## Crystals that contain gallium and their computed density, Young's modulus, elastic constant C44 and bulk modulus

For 19 crystals that contain gallium I ran PET-OMat-S calculations in UPET 0.3.1. The table shows the resulting density, Young's modulus, elastic constant C44 and bulk modulus.

```
crystal             density (g/cm³)  Young's modulus (GPa)  C44 (GPa)  bulk modulus (GPa)
Al3Ga2Sb2As3 (R3m)              4.3                   80.5       29.3               53.89
Ga2In3Sb4As (R3m)               5.3                   54.6       19.2               40.49
VGaC2 (P6_3mc)                  5.0                  134.8       33.9              154.50
Ga3SbP2 (I-4m2)                 4.6                   93.7       47.1               61.55
CaLiGa (P-6m2)                  2.7                   36.8       15.5               26.45
Al4GaIn7N12 (P3m1)              5.8                  180.4       59.2              140.17
CrGaFeCo (F-43m)                7.9                   91.6      105.7              124.71
Y2ScGaN4 (P-42m)                4.6                  114.8       48.3              121.99
Ga3Co2Ir (P4/mmm)              11.2                  184.6       82.9              181.86
TiGa2Ag (P-6m2)                 7.3                  131.5       65.5               94.11
AlGaNi2 (Heusler)               7.3                  151.7      103.2              155.90
NbGaRhRu (P4mm)                10.1                  153.2       80.6              203.26
Ga5As4N (R3m)                   5.2                   81.5       33.3               65.67
Ga5Sb2As2P (R3m)                5.0                   82.8       30.0               53.81
AlGa2Co2 (P-3m1)                6.9                  171.4       56.9              132.41
Mn3Zn2Ga (P4/mmm)               7.4                  161.6       89.3               96.71
GaIn3Sb2As2 (R3m)               5.3                   56.4       19.9               42.68
Al4GaB7N12 (P3m1)               3.7                  405.0      143.5              255.82
GaIn3Bi4 (P-43m)                6.7                   34.2       17.9               31.13
```

In general, the bulk modulus and the Young's modulus go up together here. Where the bulk modulus is higher, the Young's modulus tends to be higher too. I'd point to VGaC2 and Mn3Zn2Ga as one exception. The bulk modulus is 154.50 GPa for VGaC2 and 96.71 GPa for Mn3Zn2Ga, while the Young's modulus is 134.8 GPa for VGaC2 and 161.6 GPa for Mn3Zn2Ga, so the Young's modulus of VGaC2 is lower despite its higher bulk modulus. CrGaFeCo and TiGa2Ag break the trend as well. CrGaFeCo has the higher bulk modulus of the two (124.71 GPa vs. 94.11 GPa), but its Young's modulus of 91.6 GPa is lower than the 131.5 GPa I get for TiGa2Ag. I get the highest bulk modulus for Al4GaB7N12, 255.82 GPa, and the lowest bulk modulus for CaLiGa, 26.45 GPa. As a caveat, this kind of calculation can't tell which of these crystals can be made, and a few exist only on paper.